## Crystals of space group Imma: calculated densities of states near the Fermi level

The densities of states near the Fermi level shown in the table for 18 crystals of space group Imma are not measured but computed, using r2SCAN as implemented in VASP 6.6.1. Before these calculations, the crystal structures had been relaxed with a different method, namely PBEsol. Mean atomic mass is included for comparison, but it comes from the formula and not from the calculations.

```
crystal,DOS within 0.2 eV of the Fermi level (states/eV per atom),mean atomic mass (u)
NbCoCu,0.975,71.80
TaVRe,0.771,139.37
RbHg2,0.551,162.22
ZrVRe,0.520,109.46
WSe3,0.514,105.19
WMoN,0.478,97.93
WMo,0.474,139.90
TiVRe,0.442,95.01
AlCoCu,0.416,49.82
MgZnNi,0.415,49.46
MgCuAg,0.369,65.24
CdCuAg,0.326,94.61
ZnInPt,0.288,125.09
SrNbO3,0.261,45.70
AlCuAg,0.245,66.13
SrRuO3,0.238,47.34
Ge4C,0.162,60.51
LaCoO3,0.098,49.17
```

If we order the crystals by mean atomic mass, we see that those with a higher mean atomic mass mostly also have a higher density of states near the Fermi level, though not in every case. A counterexample is provided by WMo, whose mean atomic mass of 139.90 u is higher than the 71.80 u of NbCoCu, while its density of states near the Fermi level (0.474 states/eV per atom) is nevertheless lower than the 0.975 states/eV per atom of NbCoCu. The 3 crystals that contain oxygen have a mean density of states near the Fermi level of 0.199 states/eV per atom, compared with 0.463 states/eV per atom for the remaining ones.